Density, bulk modulus and volume per atom for a set of crystals that contain germanium

Data: density, bulk modulus and volume per atom of 11 crystals that contain germanium, each value calculated in UPET 0.3.1 with PET-MAD-S 1.6.

| crystal | structure | density (g/cm³) | bulk modulus (GPa) | volume per atom (Å³) |
|---|---|---|---|---|
| WSiGe | Cmmm | 11.09 | 191 | 14.199 |
| Ga2Pt6Ge | P-6 | 16.56 | 179 | 15.405 |
| Ta2SiGe | Pmmm | 11.82 | 175 | 16.250 |
| Ta2Mo2Si7Ge | P4mm | 8.17 | 172 | 13.946 |
| TaWSi2Ge2 | C2/m | 10.68 | 166 | 14.674 |
| ZrPtGe2 | Pmn2_1 | 9.96 | 111 | 17.990 |
| SiGe | P6_3mc | 3.91 | 78 | 21.407 |
| Ge3Sn2C | Imm2 | 5.85 | 67 | 22.092 |
| Sr6GeSN2 | P4/mmm | 4.13 | 49 | 26.448 |
| GeSn3Te4 | Pm-3m | 6.25 | 39 | 31.184 |
| GeSeS | C2 | 3.89 | 23 | 26.163 |

Crystals with a larger volume per atom mostly have a lower bulk modulus. Ga2Pt6Ge and Ta2Mo2Si7Ge run against this tendency. Ga2Pt6Ge has the larger volume per atom, 15.405 Å³ against 13.946 Å³, but its bulk modulus, 179 GPa, is higher than the 172 GPa of Ta2Mo2Si7Ge.

The same deviation also occurs for Ta2SiGe and TaWSi2Ge2. With 16.250 Å³, Ta2SiGe has the larger volume per atom of the two (TaWSi2Ge2: 14.674 Å³), yet its bulk modulus of 175 GPa is higher than the 166 GPa of TaWSi2Ge2. The 3 crystals that contain tantalum have a mean bulk modulus of 171 GPa. The others have a mean of 92 GPa. Highest value of bulk modulus: WSiGe, 191 GPa. Lowest value: GeSeS, 23 GPa.